### Minimum direct gap and ionisation energy across films with (11-20) faces

The table below lists the minimum direct gap and ionisation energy of 13 films with (11-20) faces, calculated with PBE in Quantum ESPRESSO.

| crystal | crystal structure | film | minimum direct gap (eV) | ionisation energy (eV) |
|---|---|---|---|---|
| AlInHgO4(11-20) | R3m | 5.0 Å | 1.700 | 6.742 |
| Zn2TeSe(11-20) | P3m1 | 4.2 Å | 2.649 | 5.809 |
| Ga2PN(11-20) | R3m | 3.6 Å | 2.502 | 5.685 |
| K2BrCl(11-20) | R-3m | 9.2 Å | 3.994 | 5.665 |
| AlN(11-20) | wurtzite | 4.7 Å | 2.021 | 5.358 |
| AlB2SbP2(11-20) | P3m1 | 3.6 Å | 1.338 | 5.322 |
| Al3Ga2SbAs4(11-20) | R3m | 8.2 Å | 1.337 | 5.039 |
| GeTe(11-20) | R3m | 16.9 Å | 0.718 | 4.759 |
| Ge4SnTe4S(11-20) | R3m | 4.2 Å | 0.858 | 4.725 |
| MgZrN2(11-20) | R-3m | 8.0 Å | 0.844 | 3.783 |
| Sc3Al2InN6(11-20) | – | 9 Å, In at the surface | 0.615 | 3.740 |
| Ca2HN(11-20) | P-3m1 | 5.3 Å | 0.777 | 2.598 |
| Na3Li3Sb2(11-20) | P3m1 | 5.1 Å | 0.431 | 2.460 |

Na3Li3Sb2(11-20) and K2BrCl(11-20) mark the lower and upper limits of the minimum direct gap, with 0.431 eV and 3.994 eV respectively. On the whole, the higher the ionisation energy, the larger the minimum direct gap.

AlInHgO4(11-20) goes against the trend when set beside K2BrCl(11-20). Its ionisation energy is higher, 6.742 eV against 5.665 eV, while its minimum direct gap is smaller, 1.700 eV against 3.994 eV. With almost equal ionisation energy, 5.685 eV for Ga2PN(11-20) and 5.665 eV for K2BrCl(11-20), the two crystals still differ clearly in minimum direct gap: 2.502 eV and 3.994 eV.